## The band gap and mean nearest-neighbour distance of crystals that contain silver

In the table below are the band gap and mean nearest-neighbour distance of 11 crystals that contain silver. These values were not taken from elsewhere but calculated by us with BEEF-vdW in VASP.

\begin{tabular}{lrr}
\hline
crystal & band gap (eV) & mean nearest-neighbour distance (Å) \\
\hline
Al4Co2AgRu (I4/mmm) & 0.00 & 2.5072 \\
Ag4TeSe5 (I4/m) & 0.00 & 2.7821 \\
AlAgPbTe4 (I-4) & 0.00 & 2.7359 \\
InAgS2 (I-42d) & 0.49 & 2.5393 \\
AlAgSnTe4 (I-4) & 0.66 & 2.7226 \\
MgCuAgSiSe4 (I-4) & 0.67 & 2.4280 \\
MgAg2SiSe4 (I-42m) & 0.73 & 2.4556 \\
AgHgSI (Pmma) & 1.18 & 2.6383 \\
AgHgSCl (Pmma) & 1.44 & 2.5477 \\
AlAgS2 (I-42d) & 2.05 & 2.3600 \\
YAgO2 (P6\_3/mmc) & 2.51 & 2.1508 \\
\hline
\end{tabular}

The largest mean nearest-neighbour distance in the table belongs to Ag4TeSe5 (2.7821 Å), and the smallest to YAgO2 (2.1508 Å). Looking across the table, the mean nearest-neighbour distance and the band gap mostly move in opposite directions, so that a larger mean nearest-neighbour distance usually comes with a smaller band gap. The comparison between AlAgSnTe4 and Al4Co2AgRu runs the other way. Although the mean nearest-neighbour distance of AlAgSnTe4 is larger, at 2.7226 Å against 2.5072 Å, its band gap is larger, at 0.66 eV against 0.00 eV. Calculations of this kind do not show whether all of these crystals can actually be made, and some of them exist only on paper.